Table of mean nearest-neighbour distance and surface energy for films with (100) faces

For 9 films with (100) faces, the table gives the mean nearest-neighbour distance and surface energy as calculated with Stillinger-Weber using LAMMPS.

\begin{tabular}{lrrrr}
\hline
crystal & crystal structure & film & mean nearest-neighbour distance (Å) & surface energy (J/m²) \\
\hline
Cd2TeSe(100) & Pmn2\_1 & 8.9 Å & 2.67 & 0.660 \\
Zn5Te4Se(100) & Imm2 & 8.5 Å & 2.57 & 0.745 \\
ZnCd2Se3(100) & I-4m2 & 8.5 Å & 2.54 & 0.821 \\
ZnCd4Se3S2(100) & Imm2 & 8.3 Å & 2.50 & 0.851 \\
Cd4HgS5(100) & I-4m2 & 8.4 Å & 2.53 & 0.867 \\
ZnCd2Se2S(100) & I-4m2 & 10.5 Å & 2.50 & 0.871 \\
Cd5SeS4(100) & Imm2 & 8.3 Å & 2.54 & 0.886 \\
Zn3Se2S(100) & Cmc2\_1 & 17.6 Å & 2.39 & 0.975 \\
Zn2CdSeS2(100) & Imm2 & 8.0 Å & 2.40 & 0.987 \\
\hline
\end{tabular}

In most cases, a crystal with a larger mean nearest-neighbour distance has a lower surface energy. One exception is Cd5SeS4(100). It has a larger mean nearest-neighbour distance than ZnCd4Se3S2(100), 2.54 Å against 2.50 Å, but a higher surface energy, 0.886 J/m² against 0.851 J/m². The mean nearest-neighbour distance ranges from 2.39 Å for Zn3Se2S(100) to 2.67 Å for Cd2TeSe(100).